## Defect formation energy and gap between filled and empty levels for a set of point defects in crystals that contain oxygen

The table below lists the calculated defect formation energy and gap between filled and empty levels of 8 point defects in crystals that contain oxygen, obtained with PBEsol in GPAW.

```
crystal,crystal structure,defect,defect formation energy (eV),gap between filled and empty levels (eV)
HfTiO4,P2_1,"O vacancy (site 4 of 4), cell of 23 atoms",5.508,0.040
NaTi2BiO6,P4mm,"O vacancy (4-fold site), cell of 29 atoms",4.238,0.901
RbKSn2O3,R-3m,"K vacancy, cell of 27 atoms",2.552,0.000
GeSnO4,Cmmm,"Ge vacancy, cell of 23 atoms",11.786,0.000
SnSiO4,P2_1,"O vacancy (site 3 of 4), cell of 23 atoms",3.351,1.949
Ti3GeO8,Pm,"O vacancy (site 4 of 8), cell of 23 atoms",3.944,2.106
BiAsO4,P2_1/c,"O vacancy (site 3 of 4), cell of 23 atoms",1.578,3.070
SiGe3N4O2,P1,"Si-on-Ge antisite (site 1 of 3), cell of 30 atoms",-2.622,3.182
```

Gap between filled and empty levels and defect formation energy tend to move in opposite directions here, a larger gap between filled and empty levels mostly coming with a lower defect formation energy. The O vacancy in NaTi2BiO6 runs against this trend. Its gap between filled and empty levels is larger than that of the K vacancy in RbKSn2O3 (0.901 eV against 0.000 eV), yet its defect formation energy is higher (4.238 eV against 2.552 eV). If only the 3 crystals that contain tin are taken, the mean gap between filled and empty levels is 0.650 eV. Without them it is 1.860 eV.

For these neutral defects, the energies correspond to exchanging atoms with the pure elements.